Values of mean nearest-neighbour distance and density in a set of crystals of space group I4_1md

The table lists the mean nearest-neighbour distance and density of 14 crystals of space group I4_1md, calculated with PET-MAD-S 1.6 in UPET. The mean atomic mass is taken from the formulas. It is not an output of the calculations.

| crystal | mean nearest-neighbour distance (Å) | density (g/cm³) | mean atomic mass (u) |
|---|---|---|---|
| NbRhO4 | 1.964 | 6.413 | 43 |
| HfTiO4 | 1.969 | 7.004 | 48 |
| TiSnO4 | 1.970 | 5.661 | 38 |
| NbN | 2.224 | 8.133 | 53 |
| MoP | 2.449 | 7.288 | 63 |
| WP | 2.453 | 12.344 | 107 |
| NbP | 2.541 | 6.436 | 62 |
| MoAs | 2.550 | 8.739 | 85 |
| WAs | 2.551 | 13.250 | 129 |
| NbAs | 2.620 | 7.937 | 84 |
| TaGe | 2.622 | 11.909 | 127 |
| BaSiGe | 2.708 | 4.896 | 79 |
| LaAlGe | 2.760 | 5.561 | 80 |
| NbBi | 2.872 | 10.873 | 151 |

Values of mean nearest-neighbour distance range from 1.964 Å for NbRhO4 to 2.872 Å for NbBi. The mean atomic mass is usually higher where the mean nearest-neighbour distance is larger. Exceptions exist. One is BaSiGe, whose mean nearest-neighbour distance of 2.708 Å is larger than the 2.453 Å of WP, while its mean atomic mass of 79 u is lower than the 107 u of WP. Along NbN 2.224 Å, NbP 2.541 Å, NbAs 2.620 Å, where one element moves down its group, each step brings a rise in mean nearest-neighbour distance. The mean nearest-neighbour distance of NbP (2.541 Å) is close to that of WAs (2.551 Å), yet their mean atomic mass values differ clearly (62 u and 129 u).